# Change in volume per atom and distance to the site's neighbours for a set of point defects in crystals that contain scandium

We calculated change in volume per atom and distance to the site's neighbours for 7 point defects in crystals that contain scandium with SevenNet-l3i5. SevenNet 0.13.0 was used for all runs. The results are listed below.

| crystal | crystal structure | defect | change in volume (%) | mean distance to neighbours (Å) |
|---|---|---|---|---|
| ScAlGa2N4 | P3m1 | Sn-doped, cell of 32 atoms | 2.83 | 2.099 |
| ScAlBi2O6 | R-3 | Sn-doped, cell of 40 atoms | -0.44 | 2.310 |
| ScInSi2O7 | C2 | Cd-doped, cell of 44 atoms | 0.97 | 2.355 |
| ScZnInO4 | R3m | Cl-doped, cell of 28 atoms | 4.14 | 2.456 |
| Sc2H3F3 | R32 | Cl-doped, cell of 32 atoms | -1.52 | 2.483 |
| ScTaMo4 | F-43m | 25% W | 0.78 | 2.676 |
| ScInO3 | R-3 | 8.33% Cl | 6.68 | 2.718 |

We find no clear trend of the change in volume per atom with the distance to the site's neighbours in this set. The distance to the site's neighbours ranges from 2.099 Å for Sn-doped ScAlGa2N4 to 2.718 Å for ScInO3 with 8.33% Cl.